**Bulk modulus and mean nearest-neighbour distance of crystals of space group P4/nmm**

We calculated the bulk modulus and mean nearest-neighbour distance of 10 crystals of space group P4/nmm with PBEsol, using VASP. The results are listed below.

<table>
<tr><th>crystal</th><th>bulk modulus (GPa)</th><th>mean nearest-neighbour distance (Å)</th></tr>
<tr><td>KMnSb</td><td>25</td><td>2.96</td></tr>
<tr><td>ZrWN</td><td>182</td><td>2.19</td></tr>
<tr><td>KCdBi</td><td>22</td><td>3.21</td></tr>
<tr><td>ZrNiGe2</td><td>135</td><td>2.55</td></tr>
<tr><td>TaVN</td><td>302</td><td>2.11</td></tr>
<tr><td>ZrSiTe</td><td>74</td><td>2.77</td></tr>
<tr><td>MgGaN</td><td>112</td><td>1.95</td></tr>
<tr><td>TaWN</td><td>345</td><td>2.18</td></tr>
<tr><td>NaCuSe</td><td>46</td><td>2.66</td></tr>
<tr><td>MgInBi</td><td>35</td><td>3.06</td></tr>
</table>

The bulk modulus is highest for TaWN, at 345 GPa, and lowest for KCdBi, at 22 GPa. Crystals with a higher bulk modulus mostly have a smaller mean nearest-neighbour distance. The tendency does not hold for ZrWN and MgGaN. Although ZrWN has a higher bulk modulus (182 GPa against 112 GPa), its mean nearest-neighbour distance of 2.19 Å is larger than the 1.95 Å of MgGaN. Averaged over the 4 crystals that contain nitrogen, the bulk modulus is 235 GPa. For the rest it is 56 GPa.